# Calculated density and volume per atom for elemental crystals

The table below lists the density and volume per atom of 18 elemental crystals, calculated with r2SCAN in the unnamed code.

```
crystal	structure	density (g/cm³)	volume per atom (Å³)
Si	Im-3m	1.86	25.1
Be	fcc	1.90	7.9
Re	R-3m	20.82	14.8
F	C2/c	2.23	14.2
Ge	bcc	6.43	18.8
Au	P6/mmm	18.26	17.9
Os	I4/mmm	21.46	14.7
Hg	fcc	12.27	27.1
C	P6_3mc	2.17	9.2
Ag	R-3m	10.38	17.2
Hg	C2/m	11.96	27.8
Bi	P2_1/m	10.11	34.3
Hg	R-3m	12.66	26.3
Cr	R-3m	7.62	11.3
Zr	P6_3/mmc	6.42	23.6
Cr	hcp	7.39	11.7
Ta	Pm-3n	16.24	18.5
Ga	Pm-3m	6.08	19.1
```

Within this table there is no discernible connection between the volume per atom and the density. The densities here are computed as the mean atomic mass in u divided by the volume per atom in Å³, times 1.6605 to convert to g/cm³.